This table collects calculated densities of states near the Fermi level for 13 crystals of space group Amm2 that contain germanium, obtained with PBE in FLEUR. The mean atomic mass is not a result of the calculations but follows from the formula.

```
crystal      DOS within 0.2 eV of the Fermi level (states/eV per atom)  mean atomic mass (u)
Pd2Pt4Ge3                                                        0.265                   135
Co2Pt4Ge3                                                        0.660                   124
Ni2Pt4Ge3                                                        0.293                   124
Hf3CoPd2Ge3                                                      0.588                   114
NiPtGe                                                           0.283                   109
NiIrGe                                                           0.694                   108
Ti3Pd2PtGe3                                                      0.525                    85
WMoSi2Ge2                                                        0.152                    80
TaMoSi2Ge2                                                       0.294                    80
NiPdGe                                                           0.280                    79
ZrTiGe2                                                          0.454                    71
Ti3CoPd2Ge3                                                      0.771                    70
Ti3NiPd2Ge3                                                      0.558                    70
```

In this set, the density of states near the Fermi level does not follow the mean atomic mass in any clear way.